This table holds maximum atomic spin moment and maximum gap near the Fermi level of 15 phosphorus-doped crystals, all worked out by calculation in CP2K with PBE. The structures had been relaxed beforehand with PBEsol.

| crystal | crystal structure | defect | max. spin moment of an atom (μB) | max. gap near the Fermi level (eV) |
|---|---|---|---|---|
| Si2N2O | Cmc2_1 | P-doped, cell of 30 atoms | 0.878 | 3.201 |
| LuScSi2O7 | C2 | P-doped, cell of 33 atoms | 0.795 | 2.464 |
| BaS | rock salt | P-doped, cell of 32 atoms | 0.781 | 1.582 |
| WSeS | – | P-doped, sheet, cell of 36 atoms | 0.373 | 1.534 |
| LaScTa2O8 | Cm | P-doped, cell of 24 atoms | 0.696 | 1.440 |
| CsRbIn2Te4 | C2 | P-doped, cell of 32 atoms | 0.740 | 1.163 |
| ZrHfGe2O8 | I-4 | P-doped, cell of 24 atoms | 0.372 | 1.139 |
| SiO2 | P4_2/mnm | P-doped, cell of 24 atoms | 0.952 | 1.103 |
| Si3GeO8 | Cmmm | P-doped, cell of 24 atoms | 0.915 | 1.003 |
| Y2TaNbO8 | P1 | P-doped, cell of 24 atoms | 0.486 | 0.976 |
| GeO2 | I4_1/amd | P-doped, cell of 30 atoms | 0.914 | 0.894 |
| ScTaO4 | Cmmm | P-doped, −3% biaxial strain in the (100) plane, cell of 24 atoms | 0.516 | 0.891 |
| HfSiSn2O8 | Cmmm | P-doped, cell of 24 atoms | 0.879 | 0.820 |
| Sr2MgB2S6 | C2/m | P-doped, cell of 33 atoms | 0.763 | 0.709 |
| NaS | P6_3/mmc | P-doped, +1% biaxial strain in the (0001) plane, cell of 32 atoms | 0.638 | 0.649 |

The smallest maximum atomic spin moment is that of P-doped ZrHfGe2O8, 0.372 μB. The largest is that of P-doped SiO2, 0.952 μB. Knowing the maximum atomic spin moment of a crystal in this table says little about its maximum gap near the Fermi level. Mean maximum atomic spin moment: 0.884 μB for the 5 crystals that contain silicon, 0.628 μB for the rest. For P-doped Si2N2O and P-doped HfSiSn2O8 the maximum atomic spin moment is nearly equal, 0.878 μB against 0.879 μB, whilst the maximum gap near the Fermi level is 3.201 eV against 0.820 eV.